### Calculated density of states near the Fermi level and substitution energy of point defects in crystals that contain tin

Calculations with PBE+D3(BJ) in GPAW 26.7.0 give the density of states near the Fermi level and substitution energy of 9 point defects in crystals that contain tin, collected in the table.

```
crystal,crystal structure,defect,DOS within 0.4 eV of the Fermi level (states/eV per atom),substitution energy (eV)
TiSnSe4,P2/m,"Ga-doped, cell of 24 atoms",0.37,0.20
NbSnSe2S2,P2/m,"P-doped, cell of 24 atoms",0.35,1.62
HfSnTe2S2,P3m1,"Ga-doped, −0.5% biaxial strain in the (0001) plane, cell of 24 atoms",0.29,-0.26
PtSnSe4,P-3m1,"I-doped, cell of 24 atoms",0.26,0.08
TiNbSn2S8,P3m1,"In-doped, cell of 36 atoms",0.37,0.65
Sn2TeSeS2,P3m1,"I-doped, +1% biaxial strain in the (0001) plane, cell of 24 atoms",0.24,-0.90
ZrSnTe2S2,P3m1,"La-doped, cell of 24 atoms",0.34,-0.42
Sn2TeS3,P3m1,"I-doped, cell of 24 atoms",0.26,-0.88
WSnSe4,P-6m2,"V-doped, cell of 24 atoms",0.32,-1.93
```

Crystals with a higher density of states near the Fermi level tend to have a higher substitution energy as well. V-doped WSnSe4 departs from this trend: its density of states near the Fermi level of 0.32 states/eV per atom exceeds the 0.26 states/eV per atom of I-doped PtSnSe4, yet its substitution energy of -1.93 eV is lower than the 0.08 eV of I-doped PtSnSe4. Each defect is neutral. The reference for exchanged atoms is the corresponding pure element.